Computed maximum shift of a host atom, density of states near the Fermi level, outward shift of the neighbours and defect formation energy for a set of niobium vacancies

Listed below are 12 niobium vacancies, each with its maximum shift of a host atom, density of states near the Fermi level, outward shift of the neighbours and defect formation energy as calculated with r2SCAN in the unnamed code.

```json
[
  {"crystal": "ScNbInC", "crystal structure": "P6_3mc", "defect": "Nb vacancy, cell of 31 atoms", "max. shift of a host atom (Å)": 0.12, "DOS within 0.4 eV of the Fermi level (states/eV per atom)": 0.51, "mean outward shift of neighbours (Å)": 0.11, "defect formation energy (eV)": 5.01},
  {"crystal": "Nb6BC3", "crystal structure": "Amm2", "defect": "Nb vacancy (site 4 of 4), cell of 29 atoms", "max. shift of a host atom (Å)": 0.60, "DOS within 0.4 eV of the Fermi level (states/eV per atom)": 0.38, "mean outward shift of neighbours (Å)": 0.10, "defect formation energy (eV)": 3.12},
  {"crystal": "ZrHfNbN3", "crystal structure": "Imm2", "defect": "Nb vacancy, cell of 29 atoms", "max. shift of a host atom (Å)": 0.16, "DOS within 0.4 eV of the Fermi level (states/eV per atom)": 0.27, "mean outward shift of neighbours (Å)": 0.09, "defect formation energy (eV)": 0.54},
  {"crystal": "Nb2C", "crystal structure": "CdI2 type", "defect": "Nb vacancy, −1% biaxial strain in the (0001) plane, cell of 26 atoms", "max. shift of a host atom (Å)": 0.06, "DOS within 0.4 eV of the Fermi level (states/eV per atom)": 0.49, "mean outward shift of neighbours (Å)": 0.06, "defect formation energy (eV)": 4.94},
  {"crystal": "TiNbC", "crystal structure": "P3m1", "defect": "Nb vacancy, cell of 26 atoms", "max. shift of a host atom (Å)": 0.11, "DOS within 0.4 eV of the Fermi level (states/eV per atom)": 0.75, "mean outward shift of neighbours (Å)": 0.06, "defect formation energy (eV)": 4.65},
  {"crystal": "NbAlCo2", "crystal structure": "Heusler", "defect": "Nb vacancy, cell of 31 atoms", "max. shift of a host atom (Å)": 0.08, "DOS within 0.4 eV of the Fermi level (states/eV per atom)": 0.49, "mean outward shift of neighbours (Å)": 0.05, "defect formation energy (eV)": 4.37},
  {"crystal": "Ti3Nb2CN4", "crystal structure": "Cm", "defect": "Nb vacancy (next to 2 C and 4 N), cell of 29 atoms", "max. shift of a host atom (Å)": 0.14, "DOS within 0.4 eV of the Fermi level (states/eV per atom)": 0.31, "mean outward shift of neighbours (Å)": 0.04, "defect formation energy (eV)": 2.11},
  {"crystal": "TiNbB2", "crystal structure": "Amm2", "defect": "Nb vacancy, cell of 27 atoms", "max. shift of a host atom (Å)": 0.09, "DOS within 0.4 eV of the Fermi level (states/eV per atom)": 0.43, "mean outward shift of neighbours (Å)": 0.03, "defect formation energy (eV)": 5.19},
  {"crystal": "TaNb2VC3", "crystal structure": "R3m", "defect": "Nb vacancy (3-fold site), cell of 27 atoms", "max. shift of a host atom (Å)": 0.15, "DOS within 0.4 eV of the Fermi level (states/eV per atom)": 0.44, "mean outward shift of neighbours (Å)": 0.01, "defect formation energy (eV)": 3.94},
  {"crystal": "Nb2AsP", "crystal structure": "Imm2", "defect": "Nb vacancy (next to 4 As and 2 P), +2% biaxial strain in the (001) plane, cell of 35 atoms", "max. shift of a host atom (Å)": 0.08, "DOS within 0.4 eV of the Fermi level (states/eV per atom)": 0.40, "mean outward shift of neighbours (Å)": -0.02, "defect formation energy (eV)": 4.06},
  {"crystal": "Nb7Ru", "crystal structure": "I4/mmm", "defect": "Nb vacancy (site 1 of 3), cell of 31 atoms", "max. shift of a host atom (Å)": 0.06, "DOS within 0.4 eV of the Fermi level (states/eV per atom)": 0.90, "mean outward shift of neighbours (Å)": -0.05, "defect formation energy (eV)": 2.38},
  {"crystal": "TiNbGe4", "crystal structure": "F222", "defect": "Nb vacancy, cell of 35 atoms", "max. shift of a host atom (Å)": 0.18, "DOS within 0.4 eV of the Fermi level (states/eV per atom)": 0.36, "mean outward shift of neighbours (Å)": -0.07, "defect formation energy (eV)": 2.72}
]
```

Crystals with a larger maximum shift of a host atom mostly have a lower density of states near the Fermi level. An exception appears with the Nb vacancy in ScNbInC and the Nb vacancy in Nb2AsP. Although the Nb vacancy in ScNbInC has the larger maximum shift of a host atom (0.12 Å against 0.08 Å), its density of states near the Fermi level of 0.51 states/eV per atom is higher than the 0.40 states/eV per atom of the Nb vacancy in Nb2AsP.

All defects considered here are neutral, with energies given for atoms exchanged with the pure elements.